## Crystals that contain nitrogen: minimum direct gap, effective electron mass and minimum optical phonon frequency

All of the numbers in the following table come from calculations with PBEsol, run in the unnamed code. They give the minimum direct gap, effective electron mass and minimum optical phonon frequency of 8 crystals that contain nitrogen.

```
crystal,structure,minimum direct gap (eV),electron mass (mₑ),min. optical phonon at Γ (cm⁻¹)
ScIn2BN4,Cm,0.654,0.2,-490.80
InAlN2,P-6m2,1.309,0.1,-325.35
YAlN2,C2/m,0.710,0.4,-107.87
Sc2AlIn2N5,R-3m,1.900,0.4,94.43
AlInBN3,P3m1,1.048,0.3,95.97
Ge2SnN4,Imma,0.725,0.2,103.57
Zn2GaPN4,I-4,2.917,0.3,169.08
GaAl3N4,Pm,3.477,0.3,171.13
```

Reading down the column, we find that the minimum direct gap is largest for GaAl3N4, at 3.477 eV, and smallest for ScIn2BN4, at 0.654 eV. The minimum direct gap and the minimum optical phonon frequency generally go up together here: where the minimum direct gap is larger, the minimum optical phonon frequency is usually higher too. An exception can be found in InAlN2 and Ge2SnN4. With 1.309 eV, InAlN2 has a larger minimum direct gap than Ge2SnN4 with 0.725 eV, yet its minimum optical phonon frequency (-325.35 cm⁻¹) is lower than the minimum optical phonon frequency of Ge2SnN4 (103.57 cm⁻¹). Here is a point that often confuses beginners. When a table of phonon frequencies shows a negative number, it is reporting an imaginary frequency, and an imaginary frequency means that the structure is not stable in the form shown.